### Calculated net spin moment per atom and band gap of crystals that contain oxygen

The table lists the net spin moment per atom and band gap of 6 crystals that contain oxygen, all calculated with PBE0 in VASP. All calculations start from structures previously relaxed with PBE.

| crystal | structure | net moment per atom (μB) | band gap (eV) |
|---|---|---|---|
| Gd4SeSO4 | P2/m | 2.8 | 4.29 |
| Ba2GdSbO6 | Fm-3m | 0.7 | 5.87 |
| ScFeBi2O6 | R3 | 0.5 | 4.08 |
| YFeBi2O6 | R3 | 0.5 | 3.94 |
| CaNbCrPbO6 | F-43m | 0.3 | 3.88 |
| BaNbCrPbO6 | F-43m | 0.3 | 4.10 |

Taken over the whole table, a larger net spin moment per atom is mostly found together with a larger band gap. Compare BaNbCrPbO6 and YFeBi2O6. Although the band gap of BaNbCrPbO6 is larger (4.10 eV against 3.94 eV), its net spin moment per atom (0.3 μB) is smaller than the 0.5 μB of YFeBi2O6. Among these crystals, Ba2GdSbO6 has the largest band gap, at 5.87 eV, while CaNbCrPbO6 has the smallest, at 3.88 eV.